# Calculated formation energy, density, volume per atom and band gap of crystals that contain hydrogen

We list below the formation energy, density, volume per atom and band gap of 12 crystals that contain hydrogen. None of these numbers is measured: all come from LDA calculations run in VASP 6.6.1.

\begin{tabular}{lrrrr}
\hline
crystal & formation energy (eV/atom) & density (g/cm³) & volume per atom (Å³) & band gap (eV) \\
\hline
NaAlH2CO5 (Imma) & -2.173 & 2.6 & 9.3 & 5.119 \\
CaHfH6 (C2/m) & -0.565 & 6.3 & 7.4 & 0.000 \\
ThPd2H2 (P6/mmm) & -0.640 & 11.4 & 13.0 & 0.000 \\
AlGePbH (P3m1) & 0.099 & 7.1 & 18.0 & 0.000 \\
SrPbH4 (P-6m2) & -0.170 & 6.9 & 12.0 & 0.000 \\
CrHO2 (Cmcm) & -1.849 & 4.4 & 8.1 & 0.426 \\
Pb2HN (R-3m) & 0.372 & 10.9 & 16.3 & 0.000 \\
LiAlH2CO5 (Imma) & -2.181 & 2.4 & 8.7 & 5.140 \\
LiHO (P4/nmm) & -1.796 & 1.7 & 8.0 & 4.228 \\
NaLi3H4 (Pm-3m) & -0.428 & 1.1 & 9.1 & 3.128 \\
BaAlGeH (P3m1) & -0.640 & 4.9 & 20.2 & 0.649 \\
FeHS2 (Pnnm) & -0.559 & 4.5 & 11.1 & 0.000 \\
\hline
\end{tabular}

- The formation energy and the band gap tend to move in opposite directions: crystals with a higher formation energy usually have a smaller band gap.
- NaLi3H4 and ThPd2H2 go against the tendency. Although the formation energy of NaLi3H4 is higher (−0.428 eV/atom versus −0.640 eV/atom), its band gap is larger than that of ThPd2H2 (3.128 eV versus 0.000 eV).
- The formation energy is highest for Pb2HN, at 0.372 eV/atom, and lowest for LiAlH2CO5, at −2.181 eV/atom.